### The electronic permittivity, static permittivity and mean nearest-neighbour distance of crystals that contain oxygen

Calculated with PBEsol in VASP, the electronic permittivity, static permittivity and mean nearest-neighbour distance of 6 crystals that contain oxygen are set out below. Mean atomic masses are taken from the formulae and do not come from the calculations.

```json
[
  {"crystal": "ZnAl4CdO8 (F-43m)", "electronic relative permittivity": 3.6, "static relative permittivity": 9.28, "mean nearest-neighbour distance (Å)": 1.940, "mean atomic mass (u)": 30},
  {"crystal": "LuInO3 (R-3)", "electronic relative permittivity": 4.5, "static relative permittivity": 13.97, "mean nearest-neighbour distance (Å)": 2.149, "mean atomic mass (u)": 68},
  {"crystal": "LaYO3 (P3m1)", "electronic relative permittivity": 4.7, "static relative permittivity": 21.91, "mean nearest-neighbour distance (Å)": 2.308, "mean atomic mass (u)": 55},
  {"crystal": "SrCaTi2O6 (R3)", "electronic relative permittivity": 4.7, "static relative permittivity": 17.86, "mean nearest-neighbour distance (Å)": 1.981, "mean atomic mass (u)": 32},
  {"crystal": "Ba2VGaO6 (Fm-3m)", "electronic relative permittivity": 6.5, "static relative permittivity": 99.17, "mean nearest-neighbour distance (Å)": 2.095, "mean atomic mass (u)": 49},
  {"crystal": "BiO2 (C2/c)", "electronic relative permittivity": 7.5, "static relative permittivity": 30.33, "mean nearest-neighbour distance (Å)": 2.118, "mean atomic mass (u)": 80}
]
```

The values of mean nearest-neighbour distance span the interval between ZnAl4CdO8, with 1.940 Å, and LaYO3, with 2.308 Å. Where the mean atomic mass is higher, the mean nearest-neighbour distance is generally larger too. Compare BiO2 with LaYO3: the mean atomic mass is 80 u for BiO2 and 55 u for LaYO3, so higher for BiO2, whereas the mean nearest-neighbour distance of BiO2, 2.118 Å, is smaller than that of LaYO3, 2.308 Å.